Point defects in crystals that contain sulfur: change in volume per atom and distance to the site's neighbours

This table holds change in volume per atom and distance to the site's neighbours of 11 point defects in crystals that contain sulfur. Each value is a PBE+D3(BJ) result from GPAW.

| crystal | crystal structure | defect | change in volume (%) | mean distance to neighbours (Å) |
|---|---|---|---|---|
| Hf5Se4S6 | P3m1 | Bi-doped, cell of 45 atoms | 0.998 | 2.7285 |
| MoS2 | P6_3/mmc | 25% As | 1.174 | 2.6692 |
| TaWSe3S | P3m1 | Sb-doped, cell of 24 atoms | 2.505 | 2.7370 |
| PtSnSe2S2 | Pm | Br-doped, cell of 24 atoms | 0.861 | 2.8544 |
| Zr2SeS3 | P3m1 | 8.33% As | −0.591 | 2.6580 |
| Mo2Se3S | P-6m2 | Cl-doped, cell of 36 atoms | 0.549 | 2.5261 |
| NbSnS4 | P-3m1 | Al-doped, cell of 24 atoms | −3.645 | 2.4136 |
| ZrTi2S6 | P-3m1 | Sc-doped, cell of 36 atoms | −1.405 | 2.5122 |
| MoSeS | P-3m1 | P-doped, cell of 24 atoms | −0.794 | 2.4088 |
| Pt2Se3S | P3m1 | 16.7% I | 5.477 | 2.7813 |
| WSeS | P-6m2 | 25% Cl | −0.586 | 2.5811 |

The table shows a tendency: a larger distance to the site's neighbours goes mostly with a larger change in volume per atom. Against the trend, Br-doped PtSnSe2S2 has a larger distance to the site's neighbours than MoS2 with 25% As, 2.8544 Å against 2.6692 Å, and a change in volume per atom that is smaller, 0.861 % against 1.174 %. The change in volume per atom ranges from −3.645 % for Al-doped NbSnS4 to 5.477 % for Pt2Se3S with 16.7% I.